**Computed formation energy, Fermi velocity and density of states near the Fermi level across crystals of four elements**

For 15 crystals of four elements, the formation energy, Fermi velocity and density of states near the Fermi level shown below come from calculations with optB88-vdW, run in CP2K.

| crystal | structure | formation energy (eV/atom) | mean Fermi velocity (×10⁵ m/s) | DOS within 0.2 eV of the Fermi level (states/eV per atom) |
|---|---|---|---|---|
| NbVSiC | R3m | -0.3855 | 3.417 | 0.910 |
| NbWSiC | R3m | -0.1405 | 3.841 | 0.777 |
| PdPtTeS | R3m | -0.2389 | 5.624 | 0.606 |
| ZrVCN | R3m | -1.1474 | 3.829 | 0.472 |
| HfVCN | R3m | -1.2439 | 3.837 | 0.472 |
| PtPbTeSe | P4/mmm | -0.0833 | 8.709 | 0.469 |
| TiVCN | R3m | -1.2316 | 4.118 | 0.440 |
| HgSnTeSe | R3m | -0.2008 | 6.498 | 0.417 |
| CdPtTeSe | P4/mmm | -0.1734 | 8.775 | 0.396 |
| AlCuAgPt | Pmmm | -0.3366 | 7.209 | 0.373 |
| TaMoCN | R3m | -0.6459 | 5.557 | 0.361 |
| ZnPtTeSe | P4/mmm | -0.1959 | 9.502 | 0.354 |
| ZrHfCN | P3m1 | -1.4675 | 5.171 | 0.310 |
| HfTaCN | R3m | -1.4017 | 7.647 | 0.297 |
| GaBSbN | R3m | 0.0613 | 10.066 | 0.220 |

Where the density of states near the Fermi level is higher, the Fermi velocity is mostly lower. Not every pair fits. With a density of states near the Fermi level of 0.469 states/eV per atom, PtPbTeSe is ahead of ZrHfCN at 0.310 states/eV per atom, but its Fermi velocity of 8.709 ×10⁵ m/s is higher than the 5.171 ×10⁵ m/s of ZrHfCN. Split the table in two. The 8 crystals that contain carbon average 4.677 ×10⁵ m/s in Fermi velocity, the remainder 8.055 ×10⁵ m/s.